**Crystals of three elements compared by Fermi velocity and density of states near the Fermi level**

Here are 15 crystals of three elements, with their Fermi velocity and density of states near the Fermi level as calculated with WC using FLEUR MaX-R8.1. The atoms sit where a prior relaxation with PBEsol placed them. The column for mean atomic mass is the exception here: it is read off the formula, not computed.

| crystal | structure | mean Fermi velocity (×10⁵ m/s) | mean atomic mass (u) | DOS within 0.2 eV of the Fermi level (states/eV per atom) |
|---|---|---|---|---|
| Ni2PdPt | R3m | 2.791 | 104.72 | 1.508 |
| AlNi2Ru | Heusler | 1.419 | 61.36 | 1.452 |
| Co2NiGe | Heusler | 2.242 | 62.30 | 1.300 |
| VCo2Sn | Heusler | 1.521 | 71.88 | 1.113 |
| CuAg2Rh | P4/mmm | 3.814 | 95.55 | 0.838 |
| CoNiGe2 | P4/mmm | 3.771 | 65.72 | 0.709 |
| LiNiO2 | R-3m | 1.644 | 24.41 | 0.594 |
| NbCrMo | P3m1 | 6.384 | 80.28 | 0.593 |
| VAlCo2 | Heusler | 2.399 | 48.95 | 0.520 |
| ZrSiGe2 | P3m1 | 2.056 | 66.14 | 0.491 |
| ZrVC2 | P4/mmm | 4.079 | 41.55 | 0.468 |
| NbAlIr2 | P4/mmm | 6.679 | 126.08 | 0.461 |
| AgAu2Bi | P-6m2 | 8.579 | 177.70 | 0.411 |
| AlCuPt | half-Heusler | 9.175 | 95.20 | 0.396 |
| CuAgSn2 | P-3m1 | 10.656 | 102.21 | 0.341 |

Looking at Fermi velocity alone, CuAgSn2 leads with 10.656 ×10⁵ m/s, and AlNi2Ru trails with 1.419 ×10⁵ m/s. Where the density of states near the Fermi level is higher, the Fermi velocity is mostly lower. The tendency has exceptions, among them CuAg2Rh and ZrSiGe2. Although the density of states near the Fermi level of CuAg2Rh is higher, at 0.838 states/eV per atom against 0.491 states/eV per atom, its Fermi velocity is higher: 3.814 ×10⁵ m/s against 2.056 ×10⁵ m/s.